The following table gives calculated values of Poisson's ratio and longitudinal speed of sound for 12 crystals of space group P2_1/c. The calculations were carried out in SevenNet 0.13.0 at the SevenNet-0 level.

```
crystal	Poisson's ratio	longitudinal speed of sound (km/s)
MgPdTe4	0.41	2.82
Rh2SiGe	0.39	4.51
HfTaO4	0.37	5.44
TaRuO4	0.35	6.18
ScTaO4	0.32	6.20
TaNbO4	0.36	6.26
Na2TaSbO6	0.21	6.29
TiTaO4	0.33	6.50
Y2TiNiO6	0.31	6.65
Mg3N2O8	0.28	6.91
HfZn2SiO6	0.31	6.96
Zn2SiSnO6	0.30	7.20
```

As a rule, though not without exceptions, the crystals with a higher longitudinal speed of sound are those with a lower Poisson's ratio. Not all crystals follow the trend, as HfZn2SiO6 and Na2TaSbO6 show. The longitudinal speed of sound is higher for HfZn2SiO6 (6.96 km/s versus 6.29 km/s), but the Poisson's ratio of HfZn2SiO6, 0.31, is higher than that of Na2TaSbO6, 0.21. A close match in longitudinal speed of sound between ScTaO4 and Na2TaSbO6, 6.20 km/s compared with 6.29 km/s, does not carry over to the Poisson's ratio, which is 0.32 for the former and 0.21 for the latter.